Computed linear thermal expansion coefficient at 300 K, bulk modulus and lattice parameter a of crystals of space group Pmmm

We calculated the linear thermal expansion coefficient at 300 K, bulk modulus and lattice parameter a of 7 crystals of space group Pmmm with PET-OMAD-S in UPET. The table gives the values.

| crystal | linear thermal expansion at 300 K (×10⁻⁶/K) | bulk modulus (GPa) | a (Å) |
|---|---|---|---|
| TaW2Mo | 5 | 259 | 3.173 |
| TiTaAl2 | 8 | 128 | 2.797 |
| TiSi3O8 | 5 | 268 | 2.728 |
| TaNbW2 | 6 | 224 | 3.199 |
| TiTaW2 | 7 | 207 | 3.164 |
| TiTaCu2 | 13 | 149 | 2.763 |
| Si3GeO8 | 4 | 269 | 2.730 |

Across the table, the linear thermal expansion coefficient at 300 K was generally smaller for crystals whose bulk modulus was higher. TiTaCu2 did not follow this tendency. Its bulk modulus was higher than that of TiTaAl2 (149 GPa against 128 GPa), yet its linear thermal expansion coefficient at 300 K was larger, at 13 ×10⁻⁶/K against 8 ×10⁻⁶/K. The linear thermal expansion coefficient at 300 K ranged from 4 ×10⁻⁶/K for Si3GeO8 to 13 ×10⁻⁶/K for TiTaCu2, so these two crystals had the smallest and the largest linear thermal expansion coefficient at 300 K in the set.